## Point defects in crystals that contain oxygen compared by maximum shift of a host atom and defect formation energy

The table lists the maximum shift of a host atom and defect formation energy of 11 point defects in crystals that contain oxygen, calculated with SevenNet-l3i5 in SevenNet.

```
crystal,crystal structure,defect,max. shift of a host atom (Å),defect formation energy (eV)
RuO2,P4_2/mnm,"Ru vacancy, cell of 23 atoms",0.20,0.19
YNbO4,P2_1,"Li interstitial, cell of 25 atoms",0.20,-0.55
TiTaPb2O6,P4/mmm,"Pb vacancy, cell of 29 atoms",0.28,-1.79
Si3GeO8,P2/m,"Si vacancy (site 1 of 2), cell of 47 atoms",0.20,13.96
Mg5ZnO6,Cmmm,"O vacancy (site 3 of 4), cell of 23 atoms",0.28,5.45
SiGeN2O,Cm,"O vacancy, −1.5% biaxial strain in the (001) plane, cell of 34 atoms",0.45,4.25
HfCdO3,R32,"Cd interstitial, cell of 31 atoms",1.39,2.71
GeSnO4,Cmmm,"H interstitial, cell of 25 atoms",0.24,0.53
Zn2GeSnO6,R3,"Li interstitial, cell of 41 atoms",0.39,-1.07
In2CdO4,spinel,"Cd vacancy, cell of 27 atoms",0.09,5.14
MgZn5O6,C222,"O vacancy (next to 4 Zn), cell of 23 atoms",0.23,4.06
```

Across the table, the defect formation energy and the maximum shift of a host atom vary without any evident connection. The lowest defect formation energy belongs to the Pb vacancy in TiTaPb2O6 (-1.79 eV), the highest defect formation energy to the Si vacancy in Si3GeO8 (13.96 eV). All defects here carry no charge, and their energies assume that atoms are exchanged with the pure elements.